### Results for crystals of space group P6_3/mmc: mean nearest-neighbour distance and density

For 17 crystals of space group P6_3/mmc, the table gives the mean nearest-neighbour distance and density as calculated with HISS in the unnamed code. Unlike the other columns, the mean atomic mass is fixed by the formula alone.

| crystal | mean atomic mass (u) | mean nearest-neighbour distance (Å) | density (g/cm³) |
|---|---|---|---|
| LiLaO2 | 44.5 | 1.94 | 4.2 |
| LiNbO2 | 33.0 | 2.11 | 5.8 |
| MoN | 55.0 | 2.13 | 9.4 |
| LaAgO2 | 69.7 | 2.14 | 6.0 |
| MoC | 54.0 | 2.17 | 8.9 |
| MoP | 63.5 | 2.42 | 7.6 |
| BaNiS3 | 58.4 | 2.46 | 4.5 |
| MoAs | 85.4 | 2.52 | 9.1 |
| CaCuP | 44.9 | 2.57 | 4.0 |
| IrRu3 | 123.9 | 2.62 | 15.6 |
| Ru3Mo | 99.8 | 2.65 | 12.2 |
| CaCuAs | 59.5 | 2.65 | 4.9 |
| Ru3W | 121.8 | 2.66 | 14.8 |
| NbRu3 | 99.0 | 2.67 | 11.6 |
| Ti2Sn | 71.5 | 2.74 | 6.7 |
| Ti2In | 70.2 | 2.75 | 6.4 |
| CaCuSb | 75.1 | 2.82 | 5.3 |

On the whole, the mean nearest-neighbour distance rises with the mean atomic mass, though not in every case. The tendency does not hold for IrRu3 and Ti2In: the mean atomic mass of IrRu3 is higher (123.9 u against 70.2 u), but its mean nearest-neighbour distance, 2.62 Å, is smaller than that of Ti2In, 2.75 Å.

The series MoN 2.13 Å, MoP 2.42 Å, MoAs 2.52 Å changes one element down a group, and the mean nearest-neighbour distance increases at each step. The mean nearest-neighbour distance ranges from 1.94 Å for LiLaO2 to 2.82 Å for CaCuSb.